For this sheet I ran r2SCAN+D3(BJ)-ATM calculations in the unnamed plane-wave code on 13 crystals that contain tantalum. The table gives the resulting volume per atom, minimum direct gap and formation energy. Unlike the other columns, the mean atomic mass comes from the formula and not from any calculation.

| crystal | volume per atom (Å³) | mean atomic mass (u) | minimum direct gap (eV) | formation energy (eV/atom) |
|---|---|---|---|---|
| TaNbSe5 (P1) | 26.45 | 95.53 | 0.4 | −0.59 |
| Ta2Se5 (C2/c) | 24.13 | 108.11 | 0.3 | −0.66 |
| TaNbS5 (P1) | 22.83 | 62.02 | 0.7 | −0.93 |
| Ba2TaBiO6 (C2/m) | 15.66 | 76.06 | 2.9 | −2.81 |
| LiTaTeO6 (Imma) | 14.77 | 45.72 | 3.7 | −2.01 |
| SrTa2O6 (P-31m) | 14.29 | 60.61 | 5.0 | −3.28 |
| Ta2O5 (Cmmm) | 13.74 | 63.13 | 3.3 | −3.08 |
| LaTaO4 (P2/c) | 13.72 | 63.98 | 4.7 | −3.54 |
| RbTaO3 (cubic perovskite) | 13.05 | 62.88 | 3.0 | −2.87 |
| TaNbO5 (P1) | 12.75 | 50.55 | 3.2 | −2.93 |
| K3Ta2NbO9 (P4/mmm) | 12.66 | 47.74 | 2.7 | −2.91 |
| LaTaSi2O8 (I-4m2) | 11.74 | 42.00 | 3.6 | −3.11 |
| YTaSi2O8 (I-4m2) | 10.95 | 37.83 | 4.1 | −3.25 |

Crystals with a larger minimum direct gap mostly have a lower formation energy. Not every pair follows this. For LiTaTeO6 the minimum direct gap is 3.7 eV and for TaNbO5 it is 3.2 eV, so LiTaTeO6 has the larger minimum direct gap, yet the formation energy of LiTaTeO6, −2.01 eV/atom, is higher than that of TaNbO5, −2.93 eV/atom. The mean minimum direct gap is 3.6 eV among the 10 crystals that contain oxygen and 0.5 eV among the others.